Calculations with LDA, carried out in Quantum ESPRESSO, provided the minimum direct gap and electronic permittivity of the 9 crystals that contain potassium given in the table. The crystal structures were relaxed beforehand with PBEsol. The mean atomic mass depends only on the chemical formula and is therefore not a result of the calculations.

```
crystal,minimum direct gap (eV),mean atomic mass (u),electronic relative permittivity
CsKHCl (P4mm),3.0,52.1,2.69
K2PdCl4 (P4/mmm),1.5,46.6,2.86
K2TaNbO6 (P4/mmm),1.9,44.8,5.97
K2PdF4 (P4/mmm),1.4,37.2,2.34
KNbO3 (Amm2),2.7,36.0,5.57
KNbO3 (R3m),3.0,36.0,5.54
CsKH2F4 (I422),6.2,31.3,2.06
KAlO2 (Fd-3m),2.8,24.5,2.67
KH (rock salt),3.1,20.1,2.92
```

- The highest electronic permittivity in the table is found for K2TaNbO6, at 5.97, and the lowest for CsKH2F4, at 2.06.
- No clear relation between the minimum direct gap and the electronic permittivity is apparent in this table.
- Among the crystals in the table, 3 contain niobium. Their mean electronic permittivity is 5.69, while that of the others is 2.59.

No conclusion about the synthesis of all of these crystals can be drawn from calculations of this type, and some of them have been described only on paper.